This table collects calculated mean nearest-neighbour distances for 9 crystals of space group P6_3/mmc that contain oxygen. The method throughout is PET-OMat-S, and the program is UPET 0.3.1. The mean atomic mass needs no calculation of this kind, since it is fixed by the formula of each crystal.

| crystal | mean nearest-neighbour distance (Å) | mean atomic mass (u) |
|---|---|---|
| Ga2Cu4O7 | 1.96 | 38.89 |
| BaMnO3 | 2.13 | 48.05 |
| InCuO2 | 1.94 | 52.59 |
| MgO | 2.03 | 20.15 |
| YAlO3 | 1.95 | 32.78 |
| AlAgO2 | 1.98 | 41.71 |
| ScGaO3 | 1.99 | 32.54 |
| AlAuO2 | 1.99 | 63.99 |
| TiO2 | 1.82 | 26.62 |

The mean nearest-neighbour distance ranges from 1.82 Å for TiO2 to 2.13 Å for BaMnO3. For these crystals the mean nearest-neighbour distance and the mean atomic mass appear unrelated, at least in any way that is clear from the table. AlAgO2 and AlAuO2 have nearly the same mean nearest-neighbour distance (1.98 Å and 1.99 Å), but clearly different mean atomic masses: 41.71 u and 63.99 u.